Computed ionisation energy, electron affinity and minimum direct gap of selected films that contain gallium

We report calculated ionisation energy, electron affinity and minimum direct gap for 8 films that contain gallium. Calculations used LDA in CP2K. The calculations used structures relaxed at the PBE level.

| crystal | crystal structure | film | ionisation energy (eV) | electron affinity (eV) | minimum direct gap (eV) |
|---|---|---|---|---|---|
| AlGa2Sb2As(010) | – | 9 Å, As at the surface | 4.78 | 4.1 | 0.7 |
| GaAs(110) | zinc blende | 6.1 Å | 5.09 | 4.8 | 0.9 |
| Al2GaInN4(11-20) | P3m1 | 4.9 Å | 5.55 | 4.7 | 0.9 |
| AlGaInN3(11-20) | P3m1 | 8.2 Å | 5.52 | 4.8 | 0.8 |
| ScGaO3(11-20) | R-3 | 10.4 Å | 6.94 | 4.0 | 2.9 |
| Al2Ga3Sb3As2(11-20) | R3m | 6.4 Å | 5.02 | 4.8 | 0.3 |
| Ga5As4P(11-20) | R3m | 4.0 Å | 5.39 | 3.9 | 1.8 |
| AlGaS3(001) | C2/m | 13.8 Å | 6.50 | 5.3 | 1.4 |

The data show a general trend of minimum direct gap rising with ionisation energy. For Al2GaInN4(11-20) and Ga5As4P(11-20) the trend does not hold: Al2GaInN4(11-20) has the higher ionisation energy (5.55 eV, 5.39 eV for Ga5As4P(11-20)), and its minimum direct gap of 0.9 eV is smaller than the 1.8 eV of Ga5As4P(11-20). Among the listed crystals, minimum direct gap is largest for ScGaO3(11-20) (2.9 eV) and smallest for Al2Ga3Sb3As2(11-20) (0.3 eV). The minimum direct gap averages 0.8 eV over the 5 entries that contain aluminium and 1.9 eV over all other entries.